## Values of gap between filled and empty levels and substitution energy across point defects in crystals that contain rubidium

Using GPAW at the r2SCAN level, we calculated the gap between filled and empty levels and substitution energy of 7 point defects in crystals that contain rubidium. The table summarizes the results.

| crystal | crystal structure | defect | gap between filled and empty levels (eV) | substitution energy (eV) |
|---|---|---|---|---|
| RbMgBO3 | P6_3/mmc | Ge-doped, cell of 36 atoms | 1.6 | 4.05 |
| CsRbSnI6 | F-43m | Ga-doped, cell of 36 atoms | 0.0 | 0.82 |
| RbGaSbH | P3m1 | Bi-doped, cell of 36 atoms | 0.9 | 0.33 |
| CsRbH2 | P4/mmm | K-doped, cell of 32 atoms | 2.8 | 0.14 |
| RbZn4As3 | P4/mmm | Sr-doped, cell of 32 atoms | 0.0 | -0.20 |
| Rb2Te | antifluorite | P-doped, cell of 24 atoms | 0.0 | 3.40 |
| RbBr | rock salt | I-doped, cell of 32 atoms | 4.7 | 0.54 |

Ge-doped RbMgBO3 has the highest substitution energy in the table at 4.05 eV, while Sr-doped RbZn4As3 has the lowest at -0.20 eV. The data give no clear link between the gap between filled and empty levels and the substitution energy. Each defect is neutral. The reference for exchanged atoms is the corresponding pure element.